# Computed change in volume per atom, maximum atomic spin moment, gap between filled and empty levels and distance to the site's neighbours of nitrogen-doped crystals that contain sulfur

The table lists change in volume per atom, maximum atomic spin moment, gap between filled and empty levels and distance to the site's neighbours for 8 nitrogen-doped crystals that contain sulfur, calculated at the PBE+D3(BJ) level with VASP.

\begin{tabular}{lrrrrrr}
\hline
crystal & crystal structure & defect & change in volume (\%) & max. spin moment of an atom (μB) & gap between filled and empty levels (eV) & mean distance to neighbours (Å) \\
\hline
HgS & P3\_221 & N-doped, cell of 24 atoms & -1.20 & 0.576 & 0.49 & 2.112 \\
PtSn2S6 & P-3m1 & N-doped, cell of 36 atoms & -1.40 & 0.523 & 0.39 & 2.138 \\
PtSnSe2S2 & P3m1 & N-doped, cell of 24 atoms & -1.79 & 0.510 & 0.00 & 2.172 \\
ZrSnSeS3 & P3m1 & N-doped, cell of 24 atoms & -1.85 & 0.503 & 0.02 & 2.197 \\
SnS2 & P6\_3mc & N-doped, cell of 24 atoms & -1.80 & 0.525 & 0.23 & 2.216 \\
Sn2SeS3 & P3m1 & N-doped, cell of 36 atoms & -1.14 & 0.495 & 0.00 & 2.217 \\
SnSeS & P3m1 & N-doped, cell of 24 atoms & -2.69 & 0.380 & 0.00 & 2.218 \\
Sn4SeS7 & Pm & N-doped, cell of 24 atoms & -1.51 & 0.492 & 0.00 & 2.224 \\
\hline
\end{tabular}

The mean gap between filled and empty levels is 0.00 eV for the 5 crystals that contain selenium and 0.37 eV for all others. Gap between filled and empty levels and maximum atomic spin moment tend to increase together across the table. Compared with N-doped SnS2, N-doped PtSn2S6 has a larger gap between filled and empty levels, 0.39 eV against 0.23 eV, but a smaller maximum atomic spin moment, 0.523 μB against 0.525 μB.